## Crystals that contain arsenic and their density, effective hole mass, minimum direct gap and mean nearest-neighbour distance

Here are 9 crystals that contain arsenic, and for each one we've got the density, effective hole mass, minimum direct gap and mean nearest-neighbour distance, computed with r2SCAN+D4 using VASP 6.6.1.

```
crystal,structure,density (g/cm³),hole mass (mₑ),minimum direct gap (eV),mean nearest-neighbour distance (Å)
LiAsO3,R-3,4.62,2.84,4.855,1.85
Al2GaAs2P,Imm2,3.87,0.26,2.071,2.39
Al5GaAs5P,Cm,3.80,0.26,2.064,2.42
Al4GaInAs6,C222,4.38,0.24,1.767,2.46
Al4As3P,Amm2,3.43,0.29,1.746,2.41
Al2Ga3As5,R3m,4.69,0.19,1.401,2.45
CdAs2,I4_122,5.81,0.21,1.173,2.53
Al4SbAs3,Amm2,3.89,0.25,1.132,2.48
AlB2AsP2,I-4m2,3.43,0.29,0.917,2.08
```

The range of mean nearest-neighbour distance runs from 1.85 Å for LiAsO3 up to 2.53 Å for CdAs2. Crystals with a larger effective hole mass mostly have a smaller mean nearest-neighbour distance. It doesn't hold for Al4SbAs3 compared with Al2Ga3As5. Its effective hole mass is larger (0.25 mₑ against 0.19 mₑ), yet its mean nearest-neighbour distance, at 2.48 Å, is larger than that of Al2Ga3As5, at 2.45 Å.